## Crystals that contain barium and their calculated net spin moments per atom

Using Quantum ESPRESSO at the PBEsol level, the net spin moments per atom were computed for 11 crystals that contain barium, and the table below reports them. The mean atomic mass is taken from the chemical formula and does not depend on the calculations.

```
crystal	structure	net moment per atom (μB)	mean atomic mass (u)
BaMn2In2	I4/mmm	0.0	95.4
BaFe2P2I2	Immm	0.3	80.7
KBaFe4As4	C2/m	0.2	69.9
Ba2La2MnO6	I4/mmm	0.4	63.9
Ba2LaRuO6	P-1	0.3	61.1
Ba6VSiO10	I-42m	0.1	59.1
Ba2Co2S2OF2	I4/mmm	0.6	56.7
Ba4TiRuSn2O12	I4/mmm	0.1	56.4
Ba2Zr2Co3O8	I4/mmm	0.2	50.8
BaFeO3	cubic perovskite	0.7	48.2
BaCoCO2	P4/mmm	0.2	48.1
```

Of the crystals in the table, BaFeO3 has the largest net spin moment per atom, at 0.7 μB, and BaMn2In2 the smallest net spin moment per atom, at 0.0 μB. The mean atomic mass gives little indication of the net spin moment per atom here, since the two do not follow each other in any clear way. Although the mean atomic mass of Ba2Co2S2OF2 (56.7 u) is close to that of Ba4TiRuSn2O12 (56.4 u), their net spin moment per atom differs clearly, at 0.6 μB against 0.1 μB.